The following density and lattice parameter a of 6 crystals of space group P4_2/mnm come from calculations I ran in the unnamed code with PBEsol.

| crystal | density (g/cm³) | a (Å) |
|---|---|---|
| MgO | 2.69 | 5.510 |
| AlN | 3.12 | 5.294 |
| GaN | 5.84 | 5.470 |
| Ga3Co | 7.36 | 6.168 |
| In3Co | 8.35 | 6.766 |
| WTe2 | 9.37 | 6.596 |

Crystals with a larger lattice parameter a mostly have a higher density as well. MgO and AlN go against this: MgO has the larger lattice parameter a of the two (5.510 Å against 5.294 Å), yet its density is lower (2.69 g/cm³ against 3.12 g/cm³). The lattice parameter a is largest for In3Co and smallest for AlN. Although the lattice parameter a of MgO (5.510 Å) is close to that of GaN (5.470 Å), their values of density, 2.69 g/cm³ and 5.84 g/cm³, are well separated.